The following table summarizes calculated density and volume per atom for 12 crystals of space group Pmm2. The calculations employed PW91 as implemented in SIESTA. The mean atomic mass is not a computed quantity but follows directly from the chemical formula.

```
crystal     density (g/cm³)  volume per atom (Å³)  mean atomic mass (u)
CoAg2Sn                9.24                17.682                 98.35
Ta2SiGe               11.48                16.727                115.65
MnFe3                  8.98                10.283                 55.62
CuAg5Sn2               9.27                18.816                105.04
LiHf2GaO6              6.35                13.851                 52.96
LiHf2AlO6              6.27                12.905                 48.69
SrCaHfTiO6             5.62                13.305                 45.00
ZrTi2SnO8              5.45                11.009                 36.14
GaIn3Sb3As             5.29                33.510                106.80
BaSrHfTiO6             6.63                13.706                 54.73
SrHgPBr                5.39                30.750                 99.77
LiHf2InO6              6.53                14.619                 57.47
```

With some exceptions, the crystals with a larger volume per atom also show a higher mean atomic mass. One departure from the trend concerns SrCaHfTiO6 and MnFe3: the volume per atom of SrCaHfTiO6 is larger (13.305 Å³ versus 10.283 Å³), yet its mean atomic mass (45.00 u) is lower than that of MnFe3 (55.62 u). The largest volume per atom in the table, 33.510 Å³, belongs to GaIn3Sb3As, and the smallest, 10.283 Å³, to MnFe3.